# Data for crystals that contain nitrogen: calculated band gap and effective hole mass

This table collects calculated band gap and effective hole mass for 12 crystals that contain nitrogen. The method throughout is SCAN, and the program is VASP 6.6.1.

```
crystal            band gap (eV)  hole mass (mₑ)
Sr6BiSbN2 (Fm-3m)          0.482            0.21
AlIn5N6 (P31m)             0.577            0.23
InBN2 (R3m)                1.133            0.35
ScAlGaN3 (I4mm)            1.219            0.36
YScN2 (P4/mmm)             0.434            0.36
GaN (wurtzite)             2.227            0.42
SrTaNO2 (P4mm)             1.786            0.53
InAlN2 (P-6m2)             1.093            0.59
YInN2 (R-3m)               2.045            0.63
ScAl2Ga2N5 (R3m)           2.973            0.69
ScInN2 (P-4m2)             1.562            1.12
NaCNO (R3m)                4.951            2.27
```

As a rule, crystals with a larger effective hole mass also have a larger band gap, though the tendency is not strict. Compare ScInN2 with GaN: the effective hole mass of ScInN2 is larger (1.12 mₑ against 0.42 mₑ), while its band gap is smaller (1.562 eV against 2.227 eV). This runs against the tendency. The largest effective hole mass in the table belongs to NaCNO (2.27 mₑ). The smallest effective hole mass belongs to Sr6BiSbN2 (0.21 mₑ).